The values below are calculated, not measured. They give the density of states near the Fermi level and work function of 7 films with (010) faces that contain tellurium, from PBE runs in CP2K 2026.2.

| crystal | crystal structure | film | DOS within 0.2 eV of the Fermi level (states/eV per atom) | work function (eV) |
|---|---|---|---|---|
| ZrTe(010) | Pnma | 5.7 Å | 0.8 | 3.838 |
| Ta2NbTe6(010) | Cm | 3.6 Å | 0.8 | 4.710 |
| InCuTe2(010) | C2/m | 8.3 Å | 0.5 | 4.717 |
| PdTeSe(010) | C2/m | 7.9 Å | 0.6 | 4.760 |
| Zn2CrTe3(010) | Imm2 | 6.6 Å | 0.7 | 4.892 |
| Pt2TeSe2S(010) | Cm | 5.7 Å | 0.4 | 5.044 |
| NbTe2(010) | C2/m | 7.2 Å | 0.5 | 5.090 |

The work function is largest for NbTe2(010) (5.090 eV) and smallest for ZrTe(010) (3.838 eV). As a rule, the work function is smaller where the density of states near the Fermi level is higher. The rule does not always hold. Compare Zn2CrTe3(010) and InCuTe2(010): density of states near the Fermi level 0.7 states/eV per atom and 0.5 states/eV per atom, work function 4.892 eV and 4.717 eV. Here the crystal with the higher density of states near the Fermi level has the larger work function, against the trend.